Calculated band gaps of crystals that contain scandium

The table lists band gaps for 9 crystals that contain scandium, calculated with PBE in Quantum ESPRESSO. The geometries are those relaxed beforehand with r2SCAN. The mean atomic mass is not a calculated result. It follows from the formula.

| crystal | structure | mean atomic mass (u) | band gap (eV) |
|---|---|---|---|
| KScHf2O6 | Amm2 | 53.7 | 3.46 |
| ScTaPb2O6 | Fm-3m | 73.6 | 2.63 |
| Sc2AlIn3N6 | Amm2 | 45.4 | 1.23 |
| Sc5BN6 | R32 | 26.6 | 1.69 |
| ScTaSn2O6 | Fm-3m | 55.9 | 1.89 |
| La2ScAlO6 | I4/m | 44.6 | 3.55 |
| KScNb2O6 | Amm2 | 36.6 | 0.00 |
| LaScTa2O8 | P2 | 56.1 | 4.02 |
| ScAlO3 | R3c | 24.0 | 4.74 |

The largest band gap belongs to ScAlO3 (4.74 eV), the smallest to KScNb2O6 (0.00 eV). Sorted by band gap, the crystals show no clear pattern in mean atomic mass.